## Table of mean nearest-neighbour distances: crystals with the cubic perovskite structure

The mean nearest-neighbour distances of 7 crystals with the cubic perovskite structure were computed with VASP 6.6.1, using PBEsol+D3(BJ), and are shown in the following table. Unlike the other columns, the mean atomic mass is taken from the formula, not from the calculations.

```
crystal  mean nearest-neighbour distance (Å)  mean atomic mass (u)
CsSnI3                                  3.26                   126
CsPbI3                                  3.32                   144
CsCdF3                                  2.40                    60
SrSnO3                                  2.19                    51
CsGeI3                                  3.11                   117
LaAlO3                                  2.03                    43
AlSbO3                                  2.00                    39
```

The order of the crystals by mean nearest-neighbour distance is the same as their order by mean atomic mass, without a single exception. Of the crystals in the table, CsPbI3 has the largest mean nearest-neighbour distance (3.32 Å) and AlSbO3 the smallest (2.00 Å).